## Change in volume per atom and distance to the site's neighbours in a set of point defects in crystals that contain oxygen

Here are change in volume per atom and distance to the site's neighbours for 17 point defects in crystals that contain oxygen. Every value was calculated with PET-MAD-S 1.6, using UPET.

```
crystal    crystal structure                      defect  change in volume (%)  mean distance to neighbours (Å)
SrSnO3                  Imma                    16.7% Cl                19.291                           2.7039
Mg5ZnO6                 Cmmm  Sb-doped, cell of 24 atoms                 7.825                           2.2820
CoPtO2                  R-3m  Bi-doped, cell of 28 atoms                 7.342                           2.2129
KBe2BO3F2                R32  Ra-doped, cell of 36 atoms                 4.581                           2.8406
InSnBrO3                Pmmm  Bi-doped, cell of 24 atoms                 4.195                           2.3112
ZnCuO2                  P3m1                     11.1% Y                 3.398                           2.1918
Si2N2O                Cmc2_1  Sn-doped, cell of 40 atoms                 2.499                           1.9777
Li3Ti4O8                C2/m                    12.5% Hf                 2.470                           2.0906
MgH2SeO5                C2/c  In-doped, cell of 36 atoms                 1.731                           2.1725
MgCu2O3                 Pmmn                     8.33% C                 0.898                           2.0274
Ti4O5                   I4/m   W-doped, cell of 36 atoms                 0.651                           2.1105
W3MoO12                   P4                     8.33% F                 0.636                           2.0251
ZnCdSn2O6                 R3  Sb-doped, cell of 40 atoms                 0.276                           2.0158
LiTa2AgO6                 R3  Cd-doped, cell of 40 atoms                -0.153                           2.2274
In2O3                   R-3c  Sn-doped, cell of 40 atoms                -0.290                           2.1025
Ag3AsO4                P-43n  Si-doped, cell of 32 atoms                -2.349                           1.6454
KNbO3                    R3m   W-doped, cell of 35 atoms                -2.628                           1.9379
```

Ra-doped KBe2BO3F2 has the largest distance to the site's neighbours here (2.8406 Å), and Si-doped Ag3AsO4 the smallest (1.6454 Å). In general, a larger distance to the site's neighbours comes with a larger change in volume per atom in this table. Cd-doped LiTa2AgO6 goes against this: its distance to the site's neighbours is larger than that of Sn-doped Si2N2O (2.2274 Å against 1.9777 Å), yet its change in volume per atom is smaller, -0.153 % against 2.499 %.